### Crystals that contain nitrogen: elastic constant C44, Young's modulus, elastic constant C12 and density

Calculated values of elastic constant C44, Young's modulus, elastic constant C12 and density are given for 12 crystals that contain nitrogen. The calculations used PBEsol in Quantum ESPRESSO 7.5.

```
crystal	C44 (GPa)	Young's modulus (GPa)	C12 (GPa)	density (g/cm³)
TaVN (P3m1)	115	355	126	11.5
Zr2HfTiN4 (P4/mmm)	130	426	107	8.6
CaHfN2 (P4/nmm)	29	69	138	6.6
Ga3InN4 (P-43m)	125	224	140	6.4
FeN (zinc blende)	112	217	270	6.4
Cu3N (ReO3 type)	19	115	61	6.4
AlIn2N3 (P3m1)	53	169	102	6.0
ScGa5N6 (P-4m2)	89	204	60	5.6
YScN2 (P4/mmm)	142	339	94	5.2
Ca3AuN (Pm-3m)	28	85	30	5.1
YSc4N5 (I4/m)	154	365	99	4.8
H4BrN (P-43m)	12	32	14	2.6
```

Of all the entries, FeN has the highest elastic constant C12, at 270 GPa. The lowest elastic constant C12, 14 GPa, is found for H4BrN. The elastic constant C12 and the density broadly move together: crystals with a higher elastic constant C12 generally have a higher density. Compare Ga3InN4 with Zr2HfTiN4: the elastic constant C12 is 140 GPa against 107 GPa, so higher for Ga3InN4, while the density of Ga3InN4 is lower, 6.4 g/cm³ against 8.6 g/cm³. Another exception is FeN. Although it has a higher elastic constant C12 than TaVN (270 GPa compared with 126 GPa), its density of 6.4 g/cm³ is lower than the 11.5 g/cm³ found for TaVN.